Calculations with PBEsol, carried out in Quantum ESPRESSO 7.5, give the transverse speed of sound, elastic constant C33 and elastic constant C44 of the 13 crystals of three elements listed below.

| crystal | structure | transverse speed of sound (km/s) | C33 (GPa) | C44 (GPa) |
|---|---|---|---|---|
| VW3N4 | P-6m2 | 3.874 | 801 | 166.19 |
| MgGeN2 | I-42d | 4.231 | 176 | 134.67 |
| LaAl3C3 | P6_3/mmc | 5.100 | 320 | 127.60 |
| ZrCO4 | I4_1/amd | 4.745 | 589 | 125.88 |
| Al2InN3 | P3m1 | 4.189 | 380 | 68.67 |
| Zr3Si3N8 | R3 | 3.885 | 349 | 66.83 |
| NiSb2O6 | P-31m | 3.220 | 170 | 58.40 |
| NaNbO2 | P6_3/mmc | 4.093 | 299 | 51.04 |
| Al4SbAs3 | P3m1 | 3.005 | 137 | 28.13 |
| Sr4Sb2O | I4/mmm | 2.485 | 80 | 25.55 |
| SrCu2Se2 | I4/mmm | 1.928 | 120 | 14.61 |
| MgHgSe2 | P3m1 | 1.533 | 74 | 11.42 |
| KHF2 | I4/mcm | 2.480 | 49 | 11.19 |

Where the elastic constant C44 is higher, the elastic constant C33 is mostly higher too. Against this trend, MgGeN2 has a higher elastic constant C44 than Al2InN3 (134.67 GPa and 68.67 GPa), but an elastic constant C33 that is lower, 176 GPa as opposed to 380 GPa.

A mean elastic constant C33 of 426 GPa is found for the 4 crystals that contain nitrogen, compared with 204 GPa for the others. The elastic constant C33 spans from 49 GPa for KHF2 up to 801 GPa for VW3N4.